Calculations with TPSS in VASP gave the electron affinity and minimum direct gap of 10 films that contain selenium shown in the table. Crystal structures were relaxed with PBEsol before these calculations.

| crystal | crystal structure | film | electron affinity (eV) | minimum direct gap (eV) |
|---|---|---|---|---|
| In2Se3(110) | Imm2 | 11.6 Å | 4.6 | 1.41 |
| GeSe2(010) | Fdd2 | 21.6 Å | 4.3 | 1.59 |
| BaSe(001) | rock salt | 16.4 Å | 2.3 | 1.88 |
| BiSbTe2Se(010) | Cm | 8.5 Å | 4.2 | 0.64 |
| Cd3TeSe2(11-20) | P3m1 | 8.8 Å | 4.0 | 1.53 |
| GeSe(11-20) | R3m | 15.7 Å | 4.2 | 0.65 |
| ZnCd2SeS2(100) | I-4m2 | 8.1 Å | 4.0 | 1.73 |
| Pb3SeS2(10-10) | P-3m1 | 14.6 Å | 3.9 | 0.80 |
| GeSnTeSe(110) | P4mm | 11.8 Å | 3.7 | 0.67 |
| Ti2SeO3(001) | – | 9 Å, Se at the surface | 5.0 | 1.97 |

The values of minimum direct gap give no clear indication of electron affinity here. The largest electron affinity in the table is that of Ti2SeO3(001) (5.0 eV), the smallest that of BaSe(001) (2.3 eV).